None of the numbers below were measured. The Young's modulus and bulk modulus of these 10 crystals of space group Amm2 were calculated with MACE-MPA-0 in MACE 0.3.16. One property here is not a result of the calculations at all: the mean atomic mass follows from the formula alone.

\begin{tabular}{lrrr}
\hline
crystal & mean atomic mass (u) & Young's modulus (GPa) & bulk modulus (GPa) \\
\hline
Ag3Au3Sn2 & 144 & 35 & 75.82 \\
K2TaVO6 & 41 & 122 & 88.08 \\
Al5Ru & 39 & 93 & 112.45 \\
GeSn4C3 & 73 & 105 & 114.05 \\
BaSn2PbO6 & 68 & 169 & 115.58 \\
Ti3Cd2Ni3Si & 64 & 100 & 118.22 \\
ZrTi3N4O2 & 32 & 96 & 143.11 \\
FeWSi2 & 74 & 162 & 175.81 \\
MnFeNi5Pd & 64 & 238 & 190.08 \\
FeRuP & 63 & 176 & 223.49 \\
\hline
\end{tabular}

- There is a clear tendency here for a higher bulk modulus to come with a higher Young's modulus.
- The trend does not hold for ZrTi3N4O2 and K2TaVO6. With 143.11 GPa against 88.08 GPa, ZrTi3N4O2 is the one whose bulk modulus is higher, but its Young's modulus is lower (96 GPa against 122 GPa).
- MnFeNi5Pd has the highest Young's modulus in the table, at 238 GPa, and Ag3Au3Sn2 the lowest, at 35 GPa.
- Among the 3 crystals that contain iron, the mean Young's modulus is 192 GPa. The remaining crystals average 103 GPa.